### Elemental crystals: density of states near the Fermi level and bulk modulus

For 6 elemental crystals, the table gives the density of states near the Fermi level and bulk modulus as vdW-DF-cx calculations in VASP 6.6.1 yield them.

| crystal | structure | DOS within 0.2 eV of the Fermi level (states/eV per atom) | bulk modulus (GPa) |
|---|---|---|---|
| Sn | diamond | 0.07 | 41 |
| Al | fcc | 0.39 | 80 |
| Co | fcc | 1.16 | 232 |
| Nb | bcc | 1.51 | 180 |
| Ni | fcc | 1.66 | 221 |
| Pt | fcc | 1.82 | 283 |

At the top of the range in bulk modulus stands Pt with 283 GPa. At the bottom stands Sn with 41 GPa. The table shows a tendency for the density of states near the Fermi level to increase along with the bulk modulus. Compare Co with Nb: the bulk modulus of Co, 232 GPa, exceeds that of Nb, 180 GPa, yet the density of states near the Fermi level of Co, 1.16 states/eV per atom, is lower than the 1.51 states/eV per atom of Nb.